Crystals of space group P6/mmm that contain boron: net spin moments per atom from calculation

For 10 crystals of space group P6/mmm that contain boron, the net spin moments per atom were computed with PBE in VASP 6.6.1, and the results appear in the table. Unlike the other columns, the mean atomic mass required no calculation beyond the formula.

```json
[
  {"crystal": "La3Fe13B2", "net moment per atom (μB)": 1.45, "mean atomic mass (u)": 64.69},
  {"crystal": "YMn3CoB", "net moment per atom (μB)": 1.13, "mean atomic mass (u)": 53.91},
  {"crystal": "La3Mn4Ni9B2", "net moment per atom (μB)": 0.83, "mean atomic mass (u)": 65.91},
  {"crystal": "Y2Co7B3", "net moment per atom (μB)": 0.32, "mean atomic mass (u)": 51.90},
  {"crystal": "Y3Ni13B2", "net moment per atom (μB)": 0.08, "mean atomic mass (u)": 58.41},
  {"crystal": "Sc3Ni13B2", "net moment per atom (μB)": 0.08, "mean atomic mass (u)": 51.08},
  {"crystal": "La3Ni13B2", "net moment per atom (μB)": 0.05, "mean atomic mass (u)": 66.74},
  {"crystal": "Tl5Ni9B4", "net moment per atom (μB)": 0.00, "mean atomic mass (u)": 88.52},
  {"crystal": "Lu3Cr13B2", "net moment per atom (μB)": 0.00, "mean atomic mass (u)": 67.92},
  {"crystal": "Lu5Ni19B6", "net moment per atom (μB)": 0.00, "mean atomic mass (u)": 68.50}
]
```

The mean atomic mass hardly separated La3Mn4Ni9B2 from La3Ni13B2 (65.91 u against 66.74 u). The net spin moment per atom did, at 0.83 μB against 0.05 μB. Broadly, the crystals with the higher mean atomic masses were those with the smaller net spin moments per atom. Not every pair followed this tendency. La3Fe13B2 had the higher mean atomic mass (64.69 u against 51.08 u for Sc3Ni13B2), yet its net spin moment per atom was larger: 1.45 μB against 0.08 μB. The mean net spin moment per atom was 0.17 μB for the 6 crystals that contain nickel and 0.72 μB for the remainder.